# Crystals of space group Pmm2: maximum zone-centre phonon frequency without LO shift, formation energy and mean nearest-neighbour distance

For 11 crystals of space group Pmm2 I calculated maximum zone-centre phonon frequency without LO shift, formation energy and mean nearest-neighbour distance with MACE-MPA-0. The runs were done in MACE, and the results are in the table.

```
crystal     max. phonon at Γ, no LO shift (cm⁻¹)  formation energy (eV/atom)  mean nearest-neighbour distance (Å)
TaNbMo2P4                                 280.95                      -0.784                                 2.46
Zr2TiVSi4                                 360.63                      -0.501                                 2.59
Na2ZnGeO4                                 573.86                      -1.601                                 2.07
Zr3GeO8                                   773.14                      -2.977                                 1.97
ScCuSn2O6                                 675.15                      -1.841                                 2.05
Al3SbAsP3                                 398.85                      -0.319                                 2.43
Zr4SeO7                                   608.90                      -3.108                                 2.11
LiInPb2O6                                 599.62                      -1.172                                 2.09
ZrHfNb2Si4                                366.52                      -0.449                                 2.63
ScIn5N6                                   581.18                      -0.223                                 2.16
HfAg5Sn2                                  148.19                      -0.029                                 2.97
```

Sorting by maximum zone-centre phonon frequency without LO shift roughly reverses the order by mean nearest-neighbour distance, with a higher maximum zone-centre phonon frequency without LO shift usually meaning a smaller mean nearest-neighbour distance. Zr4SeO7 and Na2ZnGeO4 do not fit the tendency. The maximum zone-centre phonon frequency without LO shift of Zr4SeO7 is higher (608.90 cm⁻¹ against 573.86 cm⁻¹), while its mean nearest-neighbour distance is larger (2.11 Å against 2.07 Å). Mean maximum zone-centre phonon frequency without LO shift: 646.13 cm⁻¹ for the 5 crystals that contain oxygen, 356.05 cm⁻¹ for the remaining ones.